# Fermi velocity and density of states near the Fermi level for a set of crystals of three elements

This table holds calculated Fermi velocity and density of states near the Fermi level for 9 crystals of three elements. The method is optB88-vdW, the program SIESTA. These calculations use structures previously relaxed with PBEsol. Unlike the other columns, the mean atomic mass comes from the formula alone.

```
crystal  structure  mean atomic mass (u)  mean Fermi velocity (×10⁵ m/s)  DOS within 0.2 eV of the Fermi level (states/eV per atom)
TaSiC2         R3m                 58.26                             3.7                                                      0.389
PdPtSi       I-4m2                109.86                             7.1                                                      0.421
Nb2CN         P3m1                 52.96                             3.7                                                      0.705
TiNbC2      P4/mmm                 41.20                             6.3                                                      0.322
CrCoCu        Imm2                 58.16                             2.5                                                      0.932
FeNiPt2       Pmmm                126.17                             3.2                                                      1.052
Ni2AgSn    Heusler                 85.99                             6.3                                                      0.546
Ag2PdSn      F-43m                110.22                            10.1                                                      0.327
CoPtSi2     P4/mmm                 77.55                             5.2                                                      0.598
```

A higher density of states near the Fermi level tends to go with a lower Fermi velocity. Against this tendency, Ni2AgSn has a higher density of states near the Fermi level than TaSiC2 (0.546 states/eV per atom against 0.389 states/eV per atom) and yet a higher Fermi velocity (6.3 ×10⁵ m/s against 3.7 ×10⁵ m/s). Of all entries, Ag2PdSn has the highest Fermi velocity (10.1 ×10⁵ m/s) and CrCoCu the lowest (2.5 ×10⁵ m/s).